Crystals that contain gallium: calculated minimum direct gaps

For 14 crystals that contain gallium, we calculated the minimum direct gaps with LAK, using VASP. The results are given below. Structural relaxation had been carried out with r2SCAN before the present calculations. No calculation enters the mean atomic mass, which is fixed by the chemical formula.

```
crystal      structure  minimum direct gap (eV)  mean atomic mass (u)
AlGaIn2Sb4         R3m                     0.21                   102
Ga2Se3            C2/m                     0.24                    75
GaInTeS           Fmmm                     0.48                    86
GaInAu2O4         C2/m                     0.67                    80
Ga2In3As3P2        R3m                     0.73                    77
AlGaIn2As4         R3m                     0.78                    78
GaIn3P4           P3m1                     1.16                    67
ScGaIn2N4        I-4m2                     1.44                    50
Ga4InN5           R-3m                     1.89                    46
Ga2AsP              Cm                     1.94                    61
ScGaN2            C2/m                     2.06                    36
Al3Ga2AsP4         R3m                     2.50                    42
GaSbO4            C2/m                     2.55                    43
AlGa3O6            R-3                     4.67                    33
```

Crystals with a larger minimum direct gap tend to have a lower mean atomic mass. Compared with Ga2Se3, GaInAu2O4 has a larger minimum direct gap (0.67 eV against 0.24 eV) but a higher mean atomic mass (80 u against 75 u), contrary to the trend. A second exception is found for GaSbO4 and ScGaN2. GaSbO4 has the larger minimum direct gap of the two (2.55 eV against 2.06 eV), yet its mean atomic mass is higher than that of ScGaN2 (43 u against 36 u). The largest minimum direct gap in the set belongs to AlGa3O6, at 4.67 eV, while AlGaIn2Sb4 has the smallest minimum direct gap, at 0.21 eV.

These calculations do not establish that every listed crystal can be made. Some are known only on paper.